**Volume per atom and formation energy for crystals that contain aluminium**

The table below gives calculated volume per atom and formation energy for 11 crystals that contain aluminium, obtained with PBE+D3(BJ) as implemented in CP2K.

```
crystal,structure,volume per atom (Å³),formation energy (eV/atom)
AlN,P6_3/mmc,9.702,-1.45
AlB7P2N6,Pm,11.755,-0.64
AlGaIn2N4,R3m,13.439,-0.42
Li5AlAgSn,R3m,16.247,-0.27
Al2InAsP4,P3m1,21.929,-0.18
LaZn2Al2,P-3m1,22.093,-0.07
AlGa2InSe6,R3,22.379,-0.53
AlGa2As3,C222_1,23.015,-0.35
GaAlAs2,Pm,23.039,-0.37
AlSb2As3,I-4m2,28.226,0.16
AlGaIn2Sb4,I-4,32.040,-0.08
```

Crystals with a higher formation energy generally also have a larger volume per atom, although the pattern is not without exceptions. The trend does not hold for Li5AlAgSn and AlGa2InSe6. Although Li5AlAgSn has the higher formation energy of the two (-0.27 eV/atom versus -0.53 eV/atom), its volume per atom of 16.247 Å³ is smaller than that of AlGa2InSe6 (22.379 Å³).

The 3 crystals that contain nitrogen have a mean formation energy of -0.84 eV/atom. For the remaining entries the mean is -0.21 eV/atom. At 0.16 eV/atom, the formation energy of AlSb2As3 is the highest in the table, whereas that of AlN, at -1.45 eV/atom, is the lowest.